# Point defects in crystals that contain tellurium: maximum atomic spin moment and maximum gap near the Fermi level

For 9 point defects in crystals that contain tellurium, I give the maximum atomic spin moment and maximum gap near the Fermi level below. These are calculated values, obtained with PBE0 as implemented in VASP 6.6.1. All calculations start from structures relaxed with PBEsol.

| crystal | crystal structure | defect | max. spin moment of an atom (μB) | max. gap near the Fermi level (eV) |
|---|---|---|---|---|
| ZnCd2Te3 | I-4m2 | Mn-doped, cell of 30 atoms | 4.427 | 2.505 |
| CdTe | zinc blende | Mn-doped, cell of 32 atoms | 4.409 | 2.358 |
| Mg3CdTe3Se | Pmm2 | Mg vacancy (next to 4 Te), cell of 31 atoms | 0.321 | 1.758 |
| ZnTe | wurtzite | Bi-doped, cell of 36 atoms | 0.285 | 1.585 |
| MgZnCd2Te3Se | P1 | Cd vacancy (site 1 of 2), cell of 31 atoms | 0.276 | 1.563 |
| MgTe | wurtzite | 5.56% Ga | 0.235 | 1.793 |
| ZnAl2Te2Se2 | C2 | 10% Si | 0.137 | 1.150 |
| SrLi3GaTe4 | P-43m | Hg-doped, cell of 36 atoms | 0.069 | 1.532 |
| HgCdTe2 | P3m1 | Cd-on-Te antisite (next to 1 Cd and 3 Hg), cell of 36 atoms | 0.000 | 0.977 |

The maximum gap near the Fermi level and the maximum atomic spin moment tend to rise together in this table. Compare MgTe with 5.56% Ga with Bi-doped ZnTe: MgTe with 5.56% Ga has the larger maximum gap near the Fermi level (1.793 eV versus 1.585 eV), but a maximum atomic spin moment (0.235 μB) that is smaller than that of Bi-doped ZnTe (0.285 μB). I find the largest maximum gap near the Fermi level for Mn-doped ZnCd2Te3 (2.505 eV) and the smallest for the Cd-on-Te antisite in HgCdTe2 (0.977 eV).